Calculated gap between filled and empty levels and outward shift of the neighbours for tellurium vacancies in crystals that contain sulfur

For 15 tellurium vacancies in crystals that contain sulfur, the gap between filled and empty levels and outward shift of the neighbours given below were obtained from rev-vdW-DF2 calculations performed in VASP 6.6.1.

| crystal | crystal structure | defect | gap between filled and empty levels (eV) | mean outward shift of neighbours (Å) |
|---|---|---|---|---|
| W2TeSe2S | P3m1 | Te vacancy, cell of 23 atoms | 0.53 | -0.12 |
| Ge4TeSe2S | Pm | Te vacancy, cell of 31 atoms | 0.46 | -0.56 |
| Bi3SbTe4S2 | R3m | Te vacancy (next to 6 Bi), cell of 29 atoms | 0.25 | -0.11 |
| Mo4Te6SeS | Pm | Te vacancy (site 4 of 6), cell of 23 atoms | 0.19 | -0.09 |
| Mo2Te3S | P3m1 | Te vacancy (site 2 of 3), cell of 23 atoms | 0.16 | -0.09 |
| Mo4Te3Se3S2 | P3m1 | Te vacancy (site 2 of 3), cell of 35 atoms | 0.15 | -0.06 |
| WMoTe3S | P3m1 | Te vacancy (site 1 of 3), cell of 23 atoms | 0.13 | -0.10 |
| Mo2TeS3 | P3m1 | Te vacancy, cell of 23 atoms | 0.13 | -0.07 |
| W3MoTe4S4 | P3m1 | Te vacancy (site 2 of 4), cell of 35 atoms | 0.02 | -0.19 |
| Mo4Te5S3 | Pm | Te vacancy (site 1 of 5), cell of 23 atoms | 0.00 | -0.05 |
| Mo2Te2SeS | P3m1 | Te vacancy (site 4 of 4), cell of 35 atoms | 0.00 | -0.07 |
| Mo4Te5SeS2 | Pm | Te vacancy (site 4 of 5), cell of 23 atoms | 0.00 | -0.03 |
| GeSnTeS | R3m | Te vacancy, cell of 27 atoms | 0.00 | -0.05 |
| WMoTe2S2 | P3m1 | Te vacancy (next to 3 Mo), cell of 23 atoms | 0.00 | -0.05 |
| Mo4Te7S | P3m1 | Te vacancy (site 3 of 7), cell of 35 atoms | 0.00 | 0.14 |

A mean gap between filled and empty levels of 0.07 eV is found for the 11 crystals that contain molybdenum, against 0.31 eV for the rest. For the majority of entries, a larger outward shift of the neighbours is accompanied by a smaller gap between filled and empty levels. The Te vacancy in Mo4Te6SeS and the Te vacancy in W3MoTe4S4 run counter to this trend. The outward shift of the neighbours is -0.09 Å for the Te vacancy in Mo4Te6SeS and -0.19 Å for the Te vacancy in W3MoTe4S4, whereas the gap between filled and empty levels is 0.19 eV and 0.02 eV, so that the gap between filled and empty levels of the Te vacancy in Mo4Te6SeS is larger despite its larger outward shift of the neighbours.